## The longitudinal speed of sound, Debye temperature, lattice parameter c and Poisson's ratio of crystals of space group Fmm2 that contain zinc

Listed below are the longitudinal speed of sound, Debye temperature, lattice parameter c and Poisson's ratio of 7 crystals of space group Fmm2 that contain zinc, as calculated in UPET with PET-MAD-S 1.6.

| crystal | longitudinal speed of sound (km/s) | elastic Debye temperature (K) | c (Å) | Poisson's ratio |
|---|---|---|---|---|
| ZnCd3Te2Se2 | 3.5 | 187 | 12.446 | 0.3290 |
| Zn2AlAgSe2S2 | 4.5 | 272 | 10.889 | 0.3320 |
| Th3LaZn2 | 2.9 | 155 | 10.768 | 0.3466 |
| Zn3CdTe2Se2 | 3.8 | 224 | 11.983 | 0.3016 |
| ZnCu2PbSe2S2 | 4.0 | 239 | 11.363 | 0.3332 |
| TiZnCu2Se2S2 | 4.6 | 253 | 10.881 | 0.3777 |
| ZnCu2SnSe2S2 | 4.5 | 276 | 11.198 | 0.3179 |

- The Poisson's ratio and the lattice parameter c tend to move in opposite directions: crystals with a higher Poisson's ratio mostly show a smaller lattice parameter c.
- The tendency does not hold for ZnCd3Te2Se2 and Zn3CdTe2Se2. The Poisson's ratio is 0.3290 for ZnCd3Te2Se2 and 0.3016 for Zn3CdTe2Se2, but the lattice parameter c of ZnCd3Te2Se2, 12.446 Å, is larger than the 11.983 Å of Zn3CdTe2Se2.
- Of the crystals in the table, ZnCd3Te2Se2 has the largest lattice parameter c (12.446 Å) and Th3LaZn2 the smallest (10.768 Å).